This table gives 8 films that contain nitrogen and their ionisation energy and minimum direct gap. All values come from rev-vdW-DF2 calculations run in CP2K 2026.2. All structures were first relaxed with PBEsol. The values were then calculated on these structures.

```
crystal         crystal structure    film  ionisation energy (eV)  minimum direct gap (eV)
Sc2InN3(10-10)              P-3m1  11.2 Å                     3.9                     0.28
Ga3AlN4(11-20)               P3m1   6.3 Å                     6.1                     1.99
Sc4InN5(001)                 I4/m   6.8 Å                     4.2                     1.21
ScInN2(010)                    Cm   8.9 Å                     4.7                     1.22
MgSnN2(11-20)                P3m1   6.8 Å                     5.4                     0.50
Si3N4(0001)                P6_3/m   5.8 Å                     6.4                     2.29
InAlN2(110)                 I-42d   5.0 Å                     5.2                     0.77
TaNO(001)                    C2/m  12.8 Å                     6.3                     1.85
```

Crystals with a higher ionisation energy mostly have a larger minimum direct gap as well. Compare MgSnN2(11-20) and Sc4InN5(001). The ionisation energy is 5.4 eV for MgSnN2(11-20) and 4.2 eV for Sc4InN5(001). The minimum direct gap is 0.50 eV for MgSnN2(11-20) and 1.21 eV for Sc4InN5(001). So MgSnN2(11-20) has the higher ionisation energy but the smaller minimum direct gap. Si3N4(0001) has the largest minimum direct gap in the table (2.29 eV). The smallest belongs to Sc2InN3(10-10) (0.28 eV).